# Crystals of space group P4mm: Debye temperature and basal-plane product of resistivity and mean free path

In this exercise we look at 17 crystals of space group P4mm. For each one, the Debye temperature and basal-plane product of resistivity and mean free path were calculated with PBEsol, using the unnamed plane-wave code.

| crystal | elastic Debye temperature (K) | basal-plane product of resistivity and mean free path (×10⁻¹⁶ Ω m²) |
|---|---|---|
| NbCuRhRu | 402 | 12.44 |
| TiAlCuRh | 431 | 9.87 |
| Al3NiCuRu | 508 | 9.71 |
| AlNiRuMo | 493 | 7.14 |
| Ti2CuRh | 398 | 11.26 |
| TiCoAg2 | 281 | 13.72 |
| TiIrRuW | 320 | 7.66 |
| TiMoGe2 | 455 | 8.99 |
| TiTaGe2 | 387 | 8.23 |
| TiAlNiRu | 510 | 12.07 |
| TiAlNiIr | 389 | 9.07 |
| Al3CoNiRh | 537 | 11.52 |
| AlRhRuMo | 498 | 7.31 |
| TaCuRhRu | 378 | 12.97 |
| CoCu2Mo | 432 | 7.90 |
| CuRuMo2 | 341 | 9.78 |
| TiTaRe2 | 353 | 9.51 |

Reading down the Debye temperature column, Al3CoNiRh has the highest value at 537 K, and TiCoAg2 has the lowest at 281 K. Plotting Debye temperature against basal-plane product of resistivity and mean free path for this table would show a scatter without a clear trend.

These calculations say nothing about whether each crystal can be made, and a few exist only on paper.